Worked example with crystals that contain carbon and their mean nearest-neighbour distances

We calculated the mean nearest-neighbour distances for 10 crystals that contain carbon and collected the results in the table below. The method was PBEsol, and the program was VASP. Note for beginners: the mean atomic mass was obtained from the chemical formula alone, not from the calculations.

```
crystal,structure,mean nearest-neighbour distance (Å),mean atomic mass (u)
SnCO4,P2_1,1.587,32.5
GeSnC4,P3m1,1.810,39.9
Zn2Ga2C3,R3m,2.007,43.7
Fe3GeC2,P6_3/mmc,2.010,44.0
Si4GeSn2PbC4,Cm,2.058,56.5
TiVMoC2,R3m,2.074,43.8
ZrTiW3C5,R3m,2.177,75.1
Nb3VC2N2,P3m1,2.181,47.7
Ge2SnPb3C2,R3m,2.375,113.7
Hf3Fe6Sn2C,P-3m1,2.409,93.3
```

The largest mean nearest-neighbour distance in the table belonged to Hf3Fe6Sn2C, with 2.409 Å, and the smallest to SnCO4, with 1.587 Å. Next we compared the mean nearest-neighbour distance with the mean atomic mass. Crystals with a larger mean nearest-neighbour distance mostly had a higher mean atomic mass as well, though not in every case. Not all crystals followed this. Compared with Fe3GeC2, TiVMoC2 had a larger mean nearest-neighbour distance, 2.074 Å against 2.010 Å, and still a lower mean atomic mass, 43.8 u against 44.0 u.